I calculated the shear modulus and density of 17 crystals that contain silver with EAM, running LAMMPS 22 Jul 2025, and set out the values in the table below.

```
crystal            shear modulus (GPa)  density (g/cm³)
AgAuPt2 (Pmm2)                      48           18.329
Ag2Pt3 (C2/m)                       61           17.575
AgAu2PdPt2 (Amm2)                   41           17.444
Ta4Ag (I4/mmm)                      59           15.171
Ag5Au4 (I4/mmm)                     33           14.523
Ag5Au3 (Pm)                         32           13.824
Cu2AgPt (C2/m)                      42           13.073
Cu2AgPt (R3m)                       40           12.889
Cu4AgPt (Cm)                        28           11.831
AgMo (CsCl type)                    79           10.301
Co2CuAg3 (P2/m)                     25            9.654
NiAg (P3m1)                         37            9.547
Co3Ag (I4/mmm)                      47            9.169
CoCu2Ag (P2)                        31            9.166
Co5Cu2Ag (Pm)                       48            9.032
Co9Ag (Amm2)                        56            8.976
AlCu2Ag (Pm)                        32            7.409
```

- The highest shear modulus in the table belongs to AgMo and the lowest to Co2CuAg3.
- I can see no clear relation between shear modulus and density in this table.
- Among the crystals that contain copper, of which there are 7, the shear modulus averages 35 GPa, while among the rest it averages 49 GPa.